Calculated mean nearest-neighbour distance and minimum direct gap of crystals that contain oxygen

We calculate the mean nearest-neighbour distance and minimum direct gap of 6 crystals that contain oxygen with PBE+D3(BJ)+SOC, using the unnamed plane-wave code, and collect the values in the table below.

| crystal | mean nearest-neighbour distance (Å) | minimum direct gap (eV) |
|---|---|---|
| SiO2 (P4_2/mnm) | 1.7684 | 5.30 |
| ZrO2 (P4_2/mnm) | 2.1050 | 3.62 |
| TiO2 (P4_2/mnm) | 1.9512 | 1.87 |
| WSiO5 (I4mm) | 1.7202 | 1.75 |
| GeO2 (P4_2/mnm) | 1.8939 | 1.41 |
| SnO2 (P4_2/mnm) | 2.0758 | 0.85 |

Of all entries, ZrO2 reaches the largest mean nearest-neighbour distance (2.1050 Å), while WSiO5 shows the smallest (1.7202 Å). Sorting by minimum direct gap leaves the mean nearest-neighbour distance without a recognizable pattern. With only one element exchanged down its group, the mean nearest-neighbour distance grows step by step: SiO2 1.7684 Å, GeO2 1.8939 Å, SnO2 2.0758 Å.